Results for films that contain lanthanum: density of states near the Fermi level and work function

Here you will find 10 films that contain lanthanum together with their density of states near the Fermi level and work function. Every value comes from an r2SCAN calculation run in the unnamed plane-wave code. We started from structures that had been relaxed with PBE.

```
crystal           crystal structure                    film  DOS within 0.2 eV of the Fermi level (states/eV per atom)  work function (eV)
LiLaVO4(100)                 P4/nmm                   3.8 Å                                                      0.244                2.66
La2AlGa3Ni2(100)               Cmmm                  10.6 Å                                                      0.877                3.90
La2ScWTe2(100)                    –   9 Å, W at the surface                                                      0.574                2.64
LaMg(110)                 CsCl type                  14.0 Å                                                      1.014                3.28
LaZnNiSi(100)                  Cmmm                  10.4 Å                                                      0.580                3.61
La4BiSb(100)                   I4mm                   9.4 Å                                                      1.286                2.84
La2ScTaTe2(100)                   –  9 Å, Ta at the surface                                                      0.858                2.94
LaGa2Ni(100)                   Cmmm                   6.4 Å                                                      0.809                3.70
LaSiGe(100)                   I-4m2                   6.4 Å                                                      0.517                3.51
LaIrSi3(100)                   I4mm                   6.4 Å                                                      0.337                4.00
```

If you compare density of states near the Fermi level with work function row by row, no consistent trend shows up. The mean work function is 3.74 eV for the 3 crystals that contain nickel and 3.12 eV for all the others.